### Table of Fermi velocity and density of states near the Fermi level for crystals of the CsCl type

For 11 crystals of the CsCl type I ran LDA calculations in Elk to get the Fermi velocity and density of states near the Fermi level. The values are in the table. Before these runs, the structures were relaxed with r2SCAN. I took the mean atomic mass from the formula, not from the calculations.

```
crystal  mean Fermi velocity (×10⁵ m/s)  DOS within 0.2 eV of the Fermi level (states/eV per atom)  mean atomic mass (u)
AlPd                                9.9                                                      0.316                    67
AlPt                                9.4                                                      0.338                   111
TiRu                                6.7                                                      0.272                    74
ScNi                                6.1                                                      0.660                    52
TiMo                                4.2                                                      1.741                    72
TiPt                                3.9                                                      1.415                   121
MnNi                                3.5                                                      0.807                    57
TiNi                                3.4                                                      1.422                    53
RuMo                                3.2                                                      2.255                    99
AgPt                                3.1                                                      1.245                   151
VRu                                 3.0                                                      1.662                    76
```

I get the lowest Fermi velocity for VRu (3.0 ×10⁵ m/s) and the highest Fermi velocity for AlPd (9.9 ×10⁵ m/s). Where the density of states near the Fermi level is higher, the Fermi velocity is usually lower. The rule is not strict. One exception is TiMo: its density of states near the Fermi level is higher than that of AgPt (1.741 states/eV per atom against 1.245 states/eV per atom), yet its Fermi velocity is higher (4.2 ×10⁵ m/s against 3.1 ×10⁵ m/s).